### Results for crystals of the Cu3Au type: Debye temperature, lattice parameter a and bulk modulus

The following 8 crystals of the Cu3Au type are shown with Debye temperature, lattice parameter a and bulk modulus. The calculations used MACE-MPA-0 and were run in MACE. The mean atomic mass is not a calculated result. It follows from the formula.

| crystal | elastic Debye temperature (K) | a (Å) | mean atomic mass (u) | bulk modulus (GPa) |
|---|---|---|---|---|
| VRh3 | 509.62 | 3.8195 | 89.92 | 260.7 |
| Co3Tc | 494.13 | 3.5888 | 68.45 | 207.5 |
| Ni3Ge | 450.57 | 3.5763 | 62.18 | 188.7 |
| AlCu3 | 365.77 | 3.6815 | 54.41 | 133.0 |
| Zr3Al | 344.89 | 4.3789 | 75.16 | 113.3 |
| ZrAl3 | 493.32 | 4.0934 | 43.04 | 106.4 |
| AgBi3 | 87.17 | 4.8730 | 183.70 | 46.5 |
| La3Al | 210.46 | 4.9821 | 110.93 | 36.2 |

VRh3 has the highest bulk modulus in the table, 260.7 GPa. La3Al has the lowest bulk modulus, 36.2 GPa. Where the Debye temperature is higher, the bulk modulus is mostly higher as well. ZrAl3 and AlCu3 go against this. The Debye temperature of ZrAl3 is higher, 493.32 K against 365.77 K. Yet its bulk modulus is lower, 106.4 GPa against 133.0 GPa. Crystals that contain aluminium, 4 of them, have a mean bulk modulus of 97.2 GPa. The remaining ones have a mean of 175.8 GPa.